The table below lists the density of states near the Fermi level, density, mean nearest-neighbour distance and c-axis phonon-limited resistivity at 300 K of 11 crystals of space group P-6m2, which I calculated with r2SCAN in the unnamed code.

```
crystal	DOS within 0.2 eV of the Fermi level (states/eV per atom)	density (g/cm³)	mean nearest-neighbour distance (Å)	c-axis phonon-limited resistivity at 300 K (μΩ cm)
BaAlGa	0.58	4.3	2.9419	199.51
ZrAlWC	0.55	8.7	2.3584	145.94
TaNb4C2N3	0.42	9.2	2.2240	291.05
Nb4WC2N3	0.34	9.5	2.2177	78.75
InAg6Sn	0.29	9.8	2.9417	7.92
TiTaN2	0.44	10.6	2.1598	19.68
ZrTaN2	0.36	11.1	2.2245	17.60
TaNbCN	0.49	11.2	2.2254	81.70
HfAlWC	0.53	11.4	2.3443	121.37
TaRuGe	0.47	12.9	2.5942	23.25
HfTaN2	0.32	14.6	2.2186	18.07
```

No crystal in the table exceeds TaNb4C2N3 in c-axis phonon-limited resistivity at 300 K (291.05 μΩ cm), and none falls below InAg6Sn (7.92 μΩ cm). Density of states near the Fermi level and c-axis phonon-limited resistivity at 300 K broadly move together. Most crystals with a higher density of states near the Fermi level also have a higher c-axis phonon-limited resistivity at 300 K. Not every crystal fits. Compared with TaNb4C2N3, TaNbCN has a higher density of states near the Fermi level (0.49 states/eV per atom versus 0.42 states/eV per atom) but a lower c-axis phonon-limited resistivity at 300 K (81.70 μΩ cm versus 291.05 μΩ cm). The same happens with TiTaN2 and Nb4WC2N3. Although TiTaN2 has the higher density of states near the Fermi level (0.44 states/eV per atom versus 0.34 states/eV per atom), its c-axis phonon-limited resistivity at 300 K is lower: 19.68 μΩ cm against 78.75 μΩ cm for Nb4WC2N3.